## Computed elastic constant C13 and estimated Vickers hardness of crystals of space group R3m that contain nitrogen

The table lists 10 crystals of space group R3m that contain nitrogen together with their elastic constant C13 and estimated Vickers hardness. All values were calculated with GFN1-xTB in tblite.

\begin{tabular}{lrr}
\hline
crystal & C13 (GPa) & estimated Vickers hardness (GPa) \\
\hline
Al5P4N & 38.56 & 5 \\
AlGa4As4N & 37.10 & 4 \\
B5P3N2 & 106.86 & 23 \\
AlB4N5 & 120.11 & 32 \\
B2PN & 93.99 & 26 \\
Al8As4P3N & 40.95 & 5 \\
B5P4N & 77.21 & 20 \\
In4AsP2N & 42.07 & 2 \\
In5P4N & 43.96 & 4 \\
GaB4N5 & 123.48 & 33 \\
\hline
\end{tabular}

Most crystals with a higher elastic constant C13 also have a higher estimated Vickers hardness. This is a tendency, not a strict rule. The tendency does not hold everywhere. Take In4AsP2N and Al5P4N. The elastic constant C13 of In4AsP2N is 42.07 GPa and that of Al5P4N is 38.56 GPa, so In4AsP2N has the higher elastic constant C13. Even so, the estimated Vickers hardness of In4AsP2N is lower than that of Al5P4N, 2 GPa compared with 5 GPa. The 5 crystals that contain boron have a mean estimated Vickers hardness of 27 GPa. For the rest, the mean is 4 GPa. Of all the crystals here, GaB4N5 has the highest estimated Vickers hardness, with 33 GPa. The lowest estimated Vickers hardness is found for In4AsP2N, with 2 GPa.

Calculations of this kind do not show whether all of these crystals can be made. Some of them exist only on paper.